**Crystals of space group P6/mmm that contain zinc: calculated volume per atom and formation energy**

For 9 crystals of space group P6/mmm that contain zinc, the table lists the volume per atom and formation energy as computed with PBE. I ran all calculations in VASP.

\begin{tabular}{lrr}
\hline
crystal & volume per atom (Å³) & formation energy (eV/atom) \\
\hline
Cs2Zn3SN2 & 30.8 & -0.12 \\
KZn6In3Co2 & 21.5 & 0.08 \\
LaZn5 & 18.5 & -0.31 \\
CaZn2Pd3 & 18.2 & -0.62 \\
Ca2SmZn9Fe6 & 16.7 & -0.02 \\
ScZn5 & 16.3 & -0.20 \\
YZn2Fe2Ni & 15.4 & -0.11 \\
Ho2YZn6Ni9 & 14.8 & -0.41 \\
LiZnC12 & 13.4 & -0.05 \\
\hline
\end{tabular}

No consistent trend links the formation energy to the volume per atom among these crystals.

I note that volumes from PBE tend to be slightly larger than measured ones, so the densities are slightly underestimated.